Crystals of two elements: entropy at 298 K, heat capacity at 300 K, maximum zone-centre phonon frequency without LO shift and Grüneisen parameter

Below are entropy at 298 K, heat capacity at 300 K, maximum zone-centre phonon frequency without LO shift and Grüneisen parameter of 15 crystals of two elements. We calculated them with Quantum ESPRESSO at the PBEsol level.

```
crystal            entropy at 298 K (J/(K·mol of atoms))  isobaric heat capacity at 300 K (J/(K·mol of atoms))  max. phonon at Γ, no LO shift (cm⁻¹)  Grüneisen parameter at 300 K
TaB2 (P6/mmm)                                       15.8                                                 16.75                                   820                         1.885
SiPb2 (fluorite)                                    52.0                                                 25.14                                   173                         1.365
Na3As (P6_3/mmc)                                    39.8                                                 24.91                                   211                         1.343
BP (zinc blende)                                    10.0                                                 14.68                                   811                         0.692
Be5Pt (F-43m)                                       13.8                                                 17.08                                   887                         1.588
GaPd (P2_13)                                        35.6                                                 24.62                                   239                         2.230
IrRu2 (CdI2 type)                                   31.7                                                 24.53                                   248                         2.428
BaO (P6_3/mmc)                                      34.3                                                 23.36                                   259                         1.182
GeO2 (Pa-3)                                         14.2                                                 17.66                                   685                         1.510
CaSi2 (CdI2 type)                                   26.9                                                 22.51                                   434                         1.155
CaLa (P4/mmm)                                       51.4                                                 25.71                                   151                         0.457
RuB2 (Fddd)                                         13.2                                                 17.39                                   692                         1.272
SrF2 (fluorite)                                     27.5                                                 23.31                                   281                         1.682
NbP (I4_1md)                                        20.9                                                 21.39                                   390                         1.377
LiAg (CsCl type)                                    33.7                                                 23.70                                   339                         1.940
```

On the whole, the maximum zone-centre phonon frequency without LO shift is lower in crystals whose heat capacity at 300 K is higher. Compare Be5Pt (heat capacity at 300 K 17.08 J/(K·mol of atoms), maximum zone-centre phonon frequency without LO shift 887 cm⁻¹) with BP (heat capacity at 300 K 14.68 J/(K·mol of atoms), maximum zone-centre phonon frequency without LO shift 811 cm⁻¹). Here the crystal with the higher heat capacity at 300 K has the higher maximum zone-centre phonon frequency without LO shift.